## Density of states near the Fermi level and density of crystals that contain iridium

For 11 crystals that contain iridium, the density of states near the Fermi level and density were calculated with PBEsol. The program used was the unnamed code. The table below shows the results.

```
crystal              DOS within 0.2 eV of the Fermi level (states/eV per atom)  density (g/cm³)
LiSc2Ir (Heusler)                                                          0.6              7.1
SrIr2 (cubic Laves)                                                        1.0             14.1
Al6RhIr (P-6m2)                                                            0.3              6.7
IrRu (P3m1)                                                                0.9             17.8
Pt7Ir (Cmmm)                                                               1.7             21.7
NbIr (Pmma)                                                                1.0             15.1
Ta3IrSi4 (Pm)                                                              0.4             11.8
CaIr2O6 (P-31m)                                                            0.7              7.6
Ti3Ir3SiGe2 (P3)                                                           0.6             11.1
VIr3 (I4/mmm)                                                              0.7             19.0
Co3IrRu2 (P-3m1)                                                           1.1             12.9
```

The highest density of states near the Fermi level in the table belongs to Pt7Ir (1.7 states/eV per atom), and the lowest to Al6RhIr (0.3 states/eV per atom). The table shows a tendency for the density of states near the Fermi level to increase with the density. Some crystals do not fit this tendency. VIr3 and Co3IrRu2 do not follow this tendency. VIr3 has the higher density (19.0 g/cm³ against 12.9 g/cm³), but its density of states near the Fermi level is lower (0.7 states/eV per atom against 1.1 states/eV per atom).